Below are the band gaps of 6 crystals that contain lead. These were computed, not measured. We used RPBE as run in Quantum ESPRESSO 7.5. The geometries came from an earlier relaxation with r2SCAN. No calculation was needed for the mean atomic mass. The formula fixed it.

| crystal | structure | mean atomic mass (u) | band gap (eV) |
|---|---|---|---|
| La5Pb3 | P6_3/mcm | 165 | 0.00 |
| SrPb | P4/mmm | 147 | 0.00 |
| ZrHfPb2O6 | P4mm | 78 | 2.36 |
| Hf2SnPbO6 | Amm2 | 78 | 2.43 |
| SrZrTiPbO6 | Pmm2 | 53 | 2.45 |
| ZrTiPb2O6 | P4mm | 65 | 2.49 |

The mean band gap was 2.43 eV for the 3 crystals that contain zirconium. It was 0.81 eV for all other crystals. Mean atomic mass and band gap tended to move in opposite directions. A higher mean atomic mass usually came with a smaller band gap. Compare ZrTiPb2O6 with SrZrTiPbO6. The mean atomic mass of ZrTiPb2O6 was 65 u, that of SrZrTiPbO6 was 53 u. The band gap came to 2.49 eV and 2.45 eV. So the band gap of ZrTiPb2O6 was larger, against the tendency.

Calculated with RPBE, band gaps are usually too small compared with measurement. The results did not tell us which crystals can be made. Some of them exist only on paper.